## Computed band gap, volume per atom and density for crystals of space group Cm that contain oxygen

For 14 crystals of space group Cm that contain oxygen, we calculated the band gap, volume per atom and density with PBEsol, using GPAW 26.7.0, and the results are collected in the table below.

| crystal | band gap (eV) | volume per atom (Å³) | density (g/cm³) |
|---|---|---|---|
| LaTi2RuO6 | 0.0 | 11.791 | 6.08 |
| TiSiN2O | 2.1 | 13.079 | 3.05 |
| Sc2GeSnO7 | 3.5 | 13.305 | 4.46 |
| MgCdO2 | 0.9 | 13.822 | 5.07 |
| Ta3NbO10 | 1.9 | 13.792 | 6.84 |
| HfSn3O8 | 2.0 | 14.197 | 6.46 |
| Y2HfTiO7 | 4.2 | 15.270 | 5.10 |
| Na3CuH4O4 | 0.0 | 10.266 | 2.70 |
| BaSrP2O6 | 1.1 | 15.129 | 4.20 |
| LaTi2SbO6 | 0.0 | 12.314 | 6.10 |
| Zr2HfTiO8 | 2.9 | 13.396 | 5.54 |
| CdSnO2 | 0.9 | 18.142 | 6.02 |
| ScTa2InO8 | 2.9 | 12.766 | 7.04 |
| In3Cu5O4 | 0.0 | 15.536 | 6.47 |

No clear connection between the volume per atom and the band gap emerges from these values. For the 3 crystals that contain hafnium, the mean band gap comes to 3.0 eV, against 1.2 eV for all others.